Crystals of three elements: computed band gaps

Using VASP at the PBEsol level, we obtain the band gaps of 13 crystals of three elements, listed in the table. We take the crystal structures as relaxed with rVV10 and do not relax them again. The mean atomic mass does not come from the calculations. It follows from the formula.

```json
[
  {"crystal": "Ge2SeS", "structure": "P2_1/m", "band gap (eV)": 1.038, "mean atomic mass (u)": 64.07},
  {"crystal": "Sc2Ge2O5", "structure": "P-3m1", "band gap (eV)": 0.924, "mean atomic mass (u)": 35.02},
  {"crystal": "Y2Ge2Te5", "structure": "P-3m1", "band gap (eV)": 0.856, "mean atomic mass (u)": 106.79},
  {"crystal": "Sc2Ge2Te5", "structure": "P-3m1", "band gap (eV)": 0.681, "mean atomic mass (u)": 97.02},
  {"crystal": "Y2Ge2O5", "structure": "P-3m1", "band gap (eV)": 0.605, "mean atomic mass (u)": 44.79},
  {"crystal": "B2PN", "structure": "P-6m2", "band gap (eV)": 0.446, "mean atomic mass (u)": 16.65},
  {"crystal": "Ge2Sb2Te5", "structure": "P-3m1", "band gap (eV)": 0.293, "mean atomic mass (u)": 114.09},
  {"crystal": "Ga2Ge2Te5", "structure": "P-3m1", "band gap (eV)": 0.000, "mean atomic mass (u)": 102.52},
  {"crystal": "Al2PN", "structure": "P-6m2", "band gap (eV)": 0.000, "mean atomic mass (u)": 24.74},
  {"crystal": "In2PN", "structure": "P-6m2", "band gap (eV)": 0.000, "mean atomic mass (u)": 68.66},
  {"crystal": "CdSn5Se6", "structure": "Cmm2", "band gap (eV)": 0.000, "mean atomic mass (u)": 98.32},
  {"crystal": "Ga2PN", "structure": "P-6m2", "band gap (eV)": 0.000, "mean atomic mass (u)": 46.11},
  {"crystal": "CdSn5O6", "structure": "Cmm2", "band gap (eV)": 0.000, "mean atomic mass (u)": 66.83}
]
```

Close values of the mean atomic mass (97.02 u for Sc2Ge2Te5, 98.32 u for CdSn5Se6) do not bring close values of the band gap, which are 0.681 eV and 0.000 eV. For these crystals, knowing the mean atomic mass tells us little about the band gap.